# Minimum direct gap, bulk modulus, effective hole mass and shear modulus of crystals of three elements

This table covers 9 crystals of three elements. For each crystal it gives the minimum direct gap, bulk modulus, effective hole mass and shear modulus. The values come from calculations with PBEsol+D3 in SIESTA.

| crystal | minimum direct gap (eV) | bulk modulus (GPa) | hole mass (mₑ) | shear modulus (GPa) |
|---|---|---|---|---|
| ZnSiN2 (R3m) | 0.880 | 189 | 0.6 | 82.63 |
| AlGa2As3 (P3m1) | 0.872 | 73 | 0.1 | 41.52 |
| SrCaS2 (P4/mmm) | 2.204 | 58 | 0.5 | 38.50 |
| AlGa2Sb3 (P3m1) | 0.362 | 55 | 0.1 | 31.12 |
| Ca2AsCl (R-3m) | 1.606 | 39 | 0.6 | 24.28 |
| MgSn3O4 (Amm2) | 1.760 | 42 | 0.9 | 22.66 |
| Al2SeS (P6_3mc) | 2.239 | 39 | 0.5 | 22.38 |
| NaClO3 (P2_1/m) | 4.749 | 36 | 2.4 | 16.84 |
| LiAsI4 (C2/m) | 1.372 | 22 | 0.9 | 13.17 |

The bulk modulus ranges from 22 GPa for LiAsI4 to 189 GPa for ZnSiN2. Crystals with a higher shear modulus mostly have a higher bulk modulus as well. An exception is Ca2AsCl. Its shear modulus of 24.28 GPa is higher than the 22.66 GPa of MgSn3O4. Its bulk modulus of 39 GPa is lower than the 42 GPa of MgSn3O4.